**Computed formation energy and band gap across crystals that contain oxygen**

The table lists the formation energy and band gap of 10 crystals that contain oxygen, calculated with r2SCAN+rVV10 in VASP.

```
crystal	structure	formation energy (eV/atom)	band gap (eV)
Li2VSbO6	R-3	-2.18	2.00
NiH2O2	P3m1	-0.89	2.16
AlCuO2	R-3m	-2.38	2.25
CaSnO3	R-3	-2.62	3.75
In2O3	R-3c	-1.92	1.77
RbMgBO3	P6_3/mmc	-2.56	4.99
MgGe4SnO6	Pmm2	-1.45	0.54
SnPb3O6	R3	-1.42	2.15
AlInO3	R3m	-2.64	2.89
ZnCuSn2O4	P4mm	-1.20	0.00
```

Where the band gap is larger, the formation energy is mostly lower. Compare NiH2O2 with In2O3: the band gap is 2.16 eV against 1.77 eV, so larger for NiH2O2, while the formation energy of NiH2O2 is higher, −0.89 eV/atom against −1.92 eV/atom. The formation energy of NiH2O2 is the highest in the table, at −0.89 eV/atom, and that of AlInO3 the lowest, at −2.64 eV/atom.